### Crystals of the WC type: density, lattice parameter c and bulk modulus

Below are the density, lattice parameter c and bulk modulus of 16 crystals of the WC type. Each value comes from a MACE-MPA-0 calculation carried out in MACE.

```
crystal,density (g/cm³),c (Å),bulk modulus (GPa)
MgAl,2.16,4.851,52.53
AlP,2.93,3.080,99.75
CaEu,3.72,6.467,15.24
ZrS,5.78,3.465,194.37
CrC,6.50,2.614,290.91
TmSc,6.50,5.342,44.02
NbP,6.64,3.307,199.51
NbC,7.41,2.908,338.53
MoP,7.43,3.142,243.43
NbN,8.13,2.881,408.14
ErLu,9.53,5.511,53.96
NiPd,10.26,4.243,168.45
WP,12.40,3.242,312.31
TaCu,13.33,4.594,135.16
TaN,14.91,2.835,404.23
CoPt,15.39,4.278,231.20
```

Crystals with a higher bulk modulus tend to have a smaller lattice parameter c. CoPt and AlP provide a counterexample. The bulk modulus of CoPt is higher (231.20 GPa against 99.75 GPa), but the lattice parameter c of CoPt is larger (4.278 Å against 3.080 Å). The bulk modulus ranges from 15.24 GPa for CaEu up to 408.14 GPa for NbN.